The table below lists the density and mean nearest-neighbour distance of 13 crystals that contain tantalum, all calculated with rev-vdW-DF2 in CP2K.

| crystal | density (g/cm³) | mean nearest-neighbour distance (Å) |
|---|---|---|
| TaVO5 (I4mm) | 4.35 | 1.806 |
| Ti3TaC4 (R-3m) | 7.46 | 2.173 |
| TiTaVSi3 (Imm2) | 6.29 | 2.488 |
| TaPtS4 (P2/m) | 7.11 | 2.438 |
| TaC (P-62m) | 13.33 | 2.158 |
| TaW (CsCl type) | 18.04 | 2.794 |
| ScTaBi2Cl2 (P2/m) | 7.78 | 2.676 |
| TaWS4 (P-3m1) | 7.27 | 2.446 |
| TaSbSe4 (P-6m2) | 6.91 | 2.737 |
| BaTaO3 (cubic perovskite) | 8.84 | 2.219 |
| TaNbVSi6 (P2) | 6.44 | 2.534 |
| TaS2 (P6_3/mmc) | 7.08 | 2.476 |
| YTaSe4 (P-6m2) | 6.46 | 2.741 |

The mean nearest-neighbour distance does not follow the density in any obvious way across this set of crystals. Of all the crystals in the table, TaW has the highest density at 18.04 g/cm³, while TaVO5 has the lowest density at 4.35 g/cm³.